# Density and minimum optical phonon frequency of crystals of space group Cm

Each row is one of 18 crystals of space group Cm, and the columns give its density and minimum optical phonon frequency as calculated with PET-OMat-S using UPET.

```
crystal,density (g/cm³),min. optical phonon at Γ (cm⁻¹)
Pt4Si3Ge,12.393,-30.7
Nb3Co6NiW3,11.951,85.1
WMo2C3,10.893,202.2
Zr3Hf3N4,10.063,97.1
GePb2C,8.460,24.4
Al3Cu3Ru4,8.443,63.2
HfNbAs4,8.166,87.4
Hg5SeS4,7.250,25.1
YInN2,6.925,92.6
HfTiSi3Ge,6.701,100.7
Mo3Si5Ge,6.674,148.5
Fe2BiSbO6,6.226,29.3
BiAsSe4,6.039,31.5
NaGaHg2Se3S,5.603,16.9
Ga3SbTe5Se,5.511,-32.8
Ga3InSb3As,5.307,35.6
Mg3CdO4,3.883,76.9
Al8Si3C3,2.501,47.2
```

The minimum optical phonon frequency does not follow the density in any clear way here. In this table, a negative frequency stands for an imaginary one, which means the structure is not stable in this form. Some of these crystals exist only on paper, and calculations like these do not show which of them can be made.